Summary of ionisation energy, minimum direct gap and electron affinity for sheets that contain oxygen

The ionisation energy, minimum direct gap and electron affinity of 8 sheets that contain oxygen were calculated with the unnamed code at the r2SCAN+rVV10 level and are collected in the table.

```
crystal	form	ionisation energy (eV)	minimum direct gap (eV)	electron affinity (eV)
ZnMoO4	single layer	7.970	3.6	4.6
MgMn2O8	3 layers	8.732	1.9	6.8
NbI2O	3 layers	5.493	1.1	4.4
ZnSn2O3	single layer	5.304	2.5	2.9
CoAuH4O4	single layer	3.291	1.1	2.6
ZnPb2O3	single layer	4.378	2.4	2.0
MgH2O2	2 layers	4.745	4.1	0.6
HgSO4	2 layers	7.354	2.7	4.9
```

Across these crystals, the ionisation energy shows no clear trend with the minimum direct gap.